**Calculated band gap, electron affinity and ionisation energy for films with (100) faces**

We calculated the band gap, electron affinity and ionisation energy of 6 films with (100) faces with PBE in VASP. The table gives the values. The calculations started from crystal structures that had been relaxed with PBEsol.

```
crystal,crystal structure,film,band gap (eV),electron affinity (eV),ionisation energy (eV)
SiO2(100),rutile,8.4 Å,4.724,3.935,8.658
HfO2(100),P4_2/nmc,3.6 Å,3.884,2.173,6.057
TiO2(100),P4_2/mnm,11.5 Å,2.114,5.493,7.607
Si5Sn(100),I-4m2,"7.9 Å, H-capped",0.838,3.653,4.491
Al2GaAs3(100),I-4m2,10.1 Å,0.743,4.437,5.179
ZrHfSe4(100),I-4m2,7.9 Å,0.424,4.980,5.404
```

Across the table, the band gap was generally larger for crystals whose ionisation energy was higher. Against this tendency, ZrHfSe4(100) had a higher ionisation energy than Si5Sn(100) (5.404 eV against 4.491 eV) but a band gap that was smaller (0.424 eV against 0.838 eV).